Calculations with RPBE, run in GPAW, provide the net spin moments per atom of the 16 crystals that contain tin below. The calculations use crystal structures relaxed beforehand with another method, PBEsol. The formula gives the mean atomic mass directly. It is not an outcome of the calculations.

| crystal | net moment per atom (μB) | mean atomic mass (u) |
|---|---|---|
| CeAuSn (P6_3mc) | 0.331 | 152 |
| RuSnPb2O6 (I4/m) | 0.200 | 73 |
| Mn3SnC (Pm-3m) | 0.598 | 59 |
| MnCu2SnS4 (I-42m) | 0.606 | 54 |
| FeSn2 (I4/mcm) | 0.000 | 98 |
| Sr2RuSnO6 (I4/m) | 0.200 | 49 |
| CuSnO3 (R3c) | 0.006 | 46 |
| Mn3Ga2Co6Sn (P-3m1) | 1.106 | 65 |
| ZnCo2Sn (P4/mmm) | 0.122 | 75 |
| Co3Sn2SeS (R3m) | 0.121 | 75 |
| Cr3SnO8 (C2/m) | 0.500 | 34 |
| Fe3Sn (Fm-3m) | 1.552 | 72 |
| Mn3Rh3Sn2 (P4mm) | 1.100 | 89 |
| Co3Sn2SeO (R3m) | 0.137 | 73 |
| Fe6CuSn4 (R-3m) | 1.151 | 79 |
| Co3Sn2TeSe (R3m) | 0.100 | 89 |

Knowing the net spin moment per atom of a crystal here says little about its mean atomic mass.